We calculated the band gap and ionisation energy of 13 single layers. The method was rSCAN, and the runs were done in VASP.

```
crystal    band gap (eV)  ionisation energy (eV)
TiS2                 0.3                    6.15
ZrSe2                1.1                    6.67
SnSeS                1.2                    6.55
MoSe2                1.5                    5.61
WMoSe4               1.6                    5.49
WMoSe2S2             1.7                    5.74
HfS2                 1.7                    6.78
SnPbI2Br2            2.3                    6.44
InS                  2.3                    6.01
SnPbBr4              2.5                    6.74
AlP                  2.8                    5.60
Mg2Br3Cl             4.2                    7.10
AlB3N4               4.6                    5.86
```

Now compare the ionisation energy with the band gap. In this table there is no clear relation between them.